### Elastic constant C33 and mean nearest-neighbour distance for a set of elemental crystals

For 9 elemental crystals, the elastic constant C33 and mean nearest-neighbour distance below were calculated with PBE in Quantum ESPRESSO.

```
crystal,C33 (GPa),mean nearest-neighbour distance (Å)
Ca (I4/mmm),19.8,3.80
Bi (R-3m),29.8,3.11
Mg (hcp),65.9,3.16
S (P3_121),90.9,2.08
Al (hcp),110.9,2.86
Au (I4/mmm),155.4,2.93
Ti (hcp),188.3,2.88
Be (hcp),377.7,2.21
Co (hcp),412.8,2.48
```

The highest elastic constant C33 belongs to Co, at 412.8 GPa, and the lowest elastic constant C33 to Ca, at 19.8 GPa. Where the elastic constant C33 is higher, the mean nearest-neighbour distance tends to be smaller. The tendency does not hold for Ti against S. With an elastic constant C33 of 188.3 GPa against 90.9 GPa, Ti still has a mean nearest-neighbour distance of 2.88 Å, which is larger than the 2.08 Å of S.